For 17 crystals of space group Pnma, the formation energy and band gap on the k-point mesh were calculated with PBE+U using VASP 6.6.1 and are given below. Zero stands for any gap under 0.1 eV.

| crystal | formation energy (eV/atom) | gap on the k-point mesh (eV) |
|---|---|---|
| EuCuP2 | -0.63 | 0.0 |
| CrHgO2 | -1.35 | 0.0 |
| EuZn3Cu2 | -0.20 | 0.0 |
| EuPtSb | -0.96 | 0.0 |
| Nd2EuFeGe2 | -0.50 | 0.0 |
| LiEuGe2 | -0.55 | 0.0 |
| Gd2TmRu | -0.25 | 0.0 |
| CrAsO4F | -1.90 | 0.6 |
| CaMnCoO4 | -2.15 | 0.6 |
| TiCoAgO4 | -1.90 | 0.7 |
| Eu2CdSe3 | -1.72 | 1.1 |
| FePtBO4 | -1.71 | 1.1 |
| LiVSeO4 | -1.95 | 1.6 |
| NaVPbO4 | -2.15 | 2.4 |
| LiCrSiO4 | -2.77 | 2.7 |
| GaNiBO4 | -2.18 | 3.8 |
| GdLuO3 | -3.95 | 4.5 |

Crystals with a larger band gap on the k-point mesh mostly have a lower formation energy. The tendency fails for Eu2CdSe3 and CaMnCoO4. Although Eu2CdSe3 has the larger band gap on the k-point mesh, 1.1 eV against 0.6 eV, its formation energy of -1.72 eV/atom is higher than the -2.15 eV/atom of CaMnCoO4. CrAsO4F and FePtBO4 form another exception. Although FePtBO4 has the larger band gap on the k-point mesh of the two, at 1.1 eV compared with 0.6 eV, its formation energy of -1.71 eV/atom is higher than the -1.90 eV/atom of CrAsO4F. Of the crystals in the table, 10 contain oxygen. Their mean formation energy is -2.20 eV/atom, while the others average -0.69 eV/atom.